# Calculated density, formation energy and volume per atom of crystals of two elements

The table below lists the density, formation energy and volume per atom of 7 crystals of two elements, as calculated with LDA in the unnamed code. It should be kept in mind that the mean atomic mass depends only on the formula and is not a computed result.

| crystal | density (g/cm³) | formation energy (eV/atom) | mean atomic mass (u) | volume per atom (Å³) |
|---|---|---|---|---|
| NbN (NiAs type) | 8.497 | −1.385 | 53.5 | 10.45 |
| SiO2 (P3_221) | 2.721 | −3.123 | 20.0 | 12.22 |
| CaF2 (fluorite) | 3.433 | −4.221 | 26.0 | 12.59 |
| VPt3 (Cu3Au type) | 18.617 | −0.443 | 159.0 | 14.19 |
| SiO2 (P6_3/mmc) | 1.988 | −3.096 | 20.0 | 16.73 |
| GeO2 (P6_3/mmc) | 2.838 | −1.724 | 34.9 | 20.40 |
| GeSn (wurtzite) | 5.731 | 0.046 | 95.7 | 27.72 |

The formation energy ranges from −4.221 eV/atom for CaF2 to 0.046 eV/atom for GeSn. A tendency can be seen in the table: where the formation energy is higher, the mean atomic mass is usually higher too. If SiO2 (P6_3/mmc) is compared with CaF2, the tendency is seen to be reversed. The formation energy of SiO2 (P6_3/mmc) (−3.096 eV/atom) is higher than that of CaF2 (−4.221 eV/atom), whereas its mean atomic mass (20.0 u) is lower than that of CaF2 (26.0 u).